## Formation energy and volume per atom of crystals that contain selenium

For 10 crystals that contain selenium we calculated the formation energy and volume per atom with BLYP+D3, using SIESTA 5.4.2, and the results are collected in the following table.

| crystal | structure | formation energy (eV/atom) | volume per atom (Å³) |
|---|---|---|---|
| ZnPbTeSe | Pmm2 | −0.46 | 29.8 |
| MgZnSe2 | Pca2_1 | −1.15 | 24.8 |
| ZnSe | wurtzite | −0.73 | 23.4 |
| MgSe | wurtzite | −1.57 | 26.1 |
| Zn6Cd2TeSeS6 | Pm | −0.85 | 23.0 |
| Cu2ZnSnSe4 | I-4 | −0.41 | 23.5 |
| GaIn3Se2S2 | R3m | −0.71 | 28.0 |
| MgZnSe2 | Pmc2_1 | −1.14 | 24.8 |
| AlInCu2Se4 | I-4 | −0.65 | 23.5 |
| Cd12TeSeS10 | P1 | −0.83 | 26.7 |

In this table the formation energy and the volume per atom are not related in any clear way. Of the crystals in the table, ZnPbTeSe has the largest volume per atom, at 29.8 Å³, and Zn6Cd2TeSeS6 has the smallest volume per atom, at 23.0 Å³.